Calculated values of mean nearest-neighbour distance, work function and density of states near the Fermi level for films with (001) faces

The following table collects the calculated mean nearest-neighbour distance, work function and density of states near the Fermi level of 8 films with (001) faces. The calculations were carried out in SIESTA at the BLYP level.

```
crystal	film	mean nearest-neighbour distance (Å)	work function (eV)	DOS within 0.2 eV of the Fermi level (states/eV per atom)
NiCu4(001)	11 Å, Cu at the surface	2.510	4.050	0.48
Ir2Ru3O10(001)	8 Å, Ir at the surface	1.916	4.354	0.86
FeNiCu3(001)	11 Å, Fe at the surface	2.480	3.410	0.73
Ti2Ru3O10(001)	8 Å, Ti at the surface	1.877	4.638	0.52
AlNiCu3(001)	11 Å, Al at the surface	2.537	3.827	0.45
RuO2(001)	8 Å, Ru at the surface	1.904	4.224	0.51
Nb2Ru3O10(001)	8 Å, Nb at the surface	1.900	5.204	0.26
NiCu3Ag(001)	11 Å, Ag at the surface	2.526	3.769	0.46
```

The mean nearest-neighbour distance ranges from 1.877 Å for Ti2Ru3O10(001) to 2.537 Å for AlNiCu3(001). Crystals with a larger mean nearest-neighbour distance tend to have a smaller work function. The tendency does not hold for AlNiCu3(001) and FeNiCu3(001). With a mean nearest-neighbour distance of 2.537 Å, AlNiCu3(001) exceeds FeNiCu3(001) (2.480 Å), but the work function of AlNiCu3(001), 3.827 eV, is larger than that of FeNiCu3(001), 3.410 eV. The mean nearest-neighbour distance hardly distinguishes RuO2(001) from Nb2Ru3O10(001) (1.904 Å against 1.900 Å). The work function, however, is 4.224 eV for RuO2(001) and 5.204 eV for Nb2Ru3O10(001).